# Calculated Young's modulus and volume per atom of crystals that contain phosphorus

This table collects PBEsol results for the Young's modulus and volume per atom of 10 crystals that contain phosphorus. I performed the calculations with VASP 6.6.1.

```json
[
  {"crystal": "SrCaCd4P4 (C2/m)", "Young's modulus (GPa)": 93, "volume per atom (Å³)": 22.47},
  {"crystal": "Rb2K2ZnP2 (R3m)", "Young's modulus (GPa)": 21, "volume per atom (Å³)": 35.29},
  {"crystal": "NaZnP (P4/nmm)", "Young's modulus (GPa)": 73, "volume per atom (Å³)": 18.33},
  {"crystal": "Ga3P2N (I-4m2)", "Young's modulus (GPa)": 153, "volume per atom (Å³)": 16.83},
  {"crystal": "GaIn2P3 (P-3m1)", "Young's modulus (GPa)": 99, "volume per atom (Å³)": 19.02},
  {"crystal": "AlGa2As2P (P3m1)", "Young's modulus (GPa)": 111, "volume per atom (Å³)": 21.89},
  {"crystal": "AlIn5P6 (Pmm2)", "Young's modulus (GPa)": 88, "volume per atom (Å³)": 24.47},
  {"crystal": "B12AsP (R3m)", "Young's modulus (GPa)": 414, "volume per atom (Å³)": 8.93},
  {"crystal": "Ga3InP4 (I-42m)", "Young's modulus (GPa)": 117, "volume per atom (Å³)": 21.30},
  {"crystal": "BaBe2P2 (I4/mmm)", "Young's modulus (GPa)": 125, "volume per atom (Å³)": 17.42}
]
```

Across the table, the Young's modulus and the volume per atom broadly move in opposite directions. An exception: AlGa2As2P has a higher Young's modulus than NaZnP (111 GPa against 73 GPa), yet its volume per atom of 21.89 Å³ is larger than the 18.33 Å³ of NaZnP. B12AsP shows the highest Young's modulus in the table, 414 GPa, while Rb2K2ZnP2 shows the lowest, 21 GPa.